Here we look at 6 crystals that contain tellurium. Their Fermi velocity, density and volume per atom were calculated with PBE+D3(BJ) in VASP and are given in the table. The mean atomic mass in the table is not a result of the calculations. It follows directly from the formula.

```
crystal	structure	mean Fermi velocity (×10⁵ m/s)	density (g/cm³)	mean atomic mass (u)	volume per atom (Å³)
BeSiTeC	R3m	6.052	4.578	44.2	16.0
BeTe	rock salt	7.024	6.180	68.3	18.4
ZrTeSe	P3m1	4.229	6.229	99.3	26.5
NbTeSe	R3m	2.761	7.136	99.8	23.2
NiTeSe	P3m1	5.619	7.572	88.4	19.4
Pt2TeS	R3m	6.528	11.675	137.5	19.6
```

Of the crystals in the table, Pt2TeS has the highest density, at 11.675 g/cm³, and BeSiTeC has the lowest density, at 4.578 g/cm³. As a rule of thumb for this table, the density is higher in crystals whose mean atomic mass is higher. The tendency does not hold everywhere. Compare ZrTeSe and NiTeSe: the mean atomic mass is 99.3 u for ZrTeSe and 88.4 u for NiTeSe, while the density is 6.229 g/cm³ for ZrTeSe and 7.572 g/cm³ for NiTeSe, so the density of ZrTeSe is lower. The lower density of ZrTeSe compared with NiTeSe comes from the space its atoms occupy. Its volume per atom is 26.5 Å³, against 19.4 Å³ for NiTeSe, and since density is the mean atomic mass over the volume per atom, this outweighs the heavier atoms of ZrTeSe.